**Phonon-limited resistivity at 300 K, density and product of resistivity and mean free path in crystals that contain calcium**

None of the numbers in this table were measured. They are the phonon-limited resistivity at 300 K, density and product of resistivity and mean free path of 8 crystals that contain calcium, computed with PBEsol in the unnamed code.

```
crystal   structure  resistivity from phonons at 300 K (μΩ cm)  density (g/cm³)  resistivity × mean free path (×10⁻¹⁶ Ω m²)
CaCo2Ge2     I4/mmm                                      13.83            6.441                                       16.72
CaMg3         Fm-3m                                      13.40            1.841                                       14.15
CaRu2P2      I4/mmm                                      15.42            6.456                                       17.34
CaPd2P2      I4/mmm                                      18.00            6.426                                       12.94
Ca3GeN        Pm-3m                                      69.20            3.195                                       18.67
Ca3SiN        Pm-3m                                      64.38            2.526                                       18.52
CaGe2          R-3m                                      42.81            4.385                                       52.72
Ca3SnN        Pm-3m                                      55.27            3.700                                       18.57
```

Crystals with a larger product of resistivity and mean free path tend to have a higher phonon-limited resistivity at 300 K as well. Compare CaCo2Ge2 and CaPd2P2: the product of resistivity and mean free path is larger for CaCo2Ge2 (16.72 ×10⁻¹⁶ Ω m², against 12.94 ×10⁻¹⁶ Ω m²), while the phonon-limited resistivity at 300 K is lower (13.83 μΩ cm, against 18.00 μΩ cm). The 3 crystals that contain germanium have a mean product of resistivity and mean free path of 29.37 ×10⁻¹⁶ Ω m², while the rest average 16.30 ×10⁻¹⁶ Ω m².